We calculated the outward shift of the neighbours and maximum gap near the Fermi level of 17 point defects in crystals that contain nitrogen. The method was PBEsol. The calculations ran in VASP 6.6.1.

\begin{tabular}{lrrrr}
\hline
crystal & crystal structure & defect & mean outward shift of neighbours (Å) & max. gap near the Fermi level (eV) \\
\hline
B6PN5 & R3 & B-on-P antisite, cell of 48 atoms & -0.097 & 2.7 \\
GaIn5N6 & P3m1 & N vacancy (site 6 of 6), cell of 35 atoms & -0.052 & 0.2 \\
AlGa2N3 & Cm & Al-on-Ga antisite (site 3 of 4), cell of 24 atoms & -0.042 & 2.7 \\
Si2GeN4 & Imma & N vacancy (next to 1 Ge and 3 Si), cell of 27 atoms & 0.017 & 1.0 \\
NaTaN2 & R-3m & Na vacancy, cell of 27 atoms & 0.026 & 1.4 \\
Al3GaB2N6 & Cm & Ga-on-Al antisite (site 1 of 3), cell of 36 atoms & 0.040 & 3.9 \\
Al2B3N5 & Cm & Al vacancy (site 2 of 2), cell of 29 atoms & 0.041 & 3.1 \\
ScInN2 & P4/nmm & N vacancy (next to 1 In and 5 Sc), cell of 31 atoms & 0.043 & 0.2 \\
Sc5InN6 & P-3m1 & In-on-Sc antisite (site 3 of 3), cell of 36 atoms & 0.072 & 0.6 \\
BN & Cmc2\_1 & B-on-N antisite, −3\% biaxial strain in the (10-10) plane, cell of 32 atoms & 0.093 & 2.8 \\
ScGaIn2N4 & P3m1 & In vacancy (site 1 of 2), cell of 31 atoms & 0.151 & 0.3 \\
ScAl2In3N6 & P3m1 & In vacancy (site 3 of 3), cell of 35 atoms & 0.152 & 0.2 \\
AlN & wurtzite & Al vacancy, −0.5\% biaxial strain in the (0001) plane, cell of 35 atoms & 0.181 & 3.3 \\
Si5GeN8 & I-4 & Si vacancy (site 2 of 2), cell of 27 atoms & 0.182 & 2.5 \\
Al2GaInN4 & P-42m & In-on-Al antisite, cell of 32 atoms & 0.209 & 1.7 \\
ZnSiN2 & R-3m & Si vacancy, cell of 27 atoms & 0.228 & 2.8 \\
Si3N4 & I-43d & Si-on-N antisite, cell of 28 atoms & 0.328 & 1.8 \\
\hline
\end{tabular}

There is no clear link between the maximum gap near the Fermi level and the outward shift of the neighbours in this set.